## Results for crystals with the zinc-blende structure: lattice parameter a and shear modulus

Below are 11 crystals with the zinc-blende structure with their lattice parameter a and shear modulus, each calculated with SevenNet-0 using SevenNet.

```
crystal	a (Å)	shear modulus (GPa)
HfC	5.043	33.6
SnC	5.086	73.5
GeC	4.601	96.2
GeSn	6.215	11.7
GaAs	5.751	26.4
CuSe	5.505	14.5
BP	4.532	69.3
CdO	5.148	18.0
LaAs	6.784	8.9
ZnTe	6.184	15.7
InSb	6.635	12.7
```

On the whole, a larger lattice parameter a goes with a lower shear modulus, but not in every case. Compare SnC and HfC. The lattice parameter a is larger for SnC (5.086 Å against 5.043 Å), but the shear modulus of SnC is higher (73.5 GPa against 33.6 GPa), contrary to the trend. The lattice parameter a of HfC (5.043 Å) is close to that of SnC (5.086 Å), yet their shear modulus differs clearly, at 33.6 GPa and 73.5 GPa.